## Computed elastic constant C44, Poisson's ratio and elastic constant C11 across crystals that contain rhenium

Below are 7 crystals that contain rhenium with their elastic constant C44, Poisson's ratio and elastic constant C11, as calculated in VASP 6.6.1 with PBE.

| crystal | C44 (GPa) | Poisson's ratio | C11 (GPa) |
|---|---|---|---|
| Cs2ReCl6 (Fm-3m) | 5.1 | 0.2787 | 14 |
| ReO3 (ReO3 type) | 67.2 | 0.2805 | 615 |
| K2ReCl6 (Fm-3m) | 7.2 | 0.2837 | 19 |
| K2ReBr6 (Fm-3m) | 6.1 | 0.2955 | 16 |
| NbRe2 (I4/mmm) | 134.3 | 0.3088 | 461 |
| K2ReI6 (Fm-3m) | 4.8 | 0.3188 | 13 |
| HgReO3 (cubic perovskite) | 60.3 | 0.3550 | 328 |

There is a rough trend that the elastic constant C11 is higher where the elastic constant C44 is higher. The trend breaks for NbRe2 and ReO3. NbRe2 has an elastic constant C44 of 134.3 GPa and ReO3 one of 67.2 GPa, yet the elastic constant C11 is 461 GPa for NbRe2 and 615 GPa for ReO3, so lower for NbRe2. The mean elastic constant C11 is 16 GPa for the 3 crystals that contain potassium and 354 GPa for all other crystals in the table.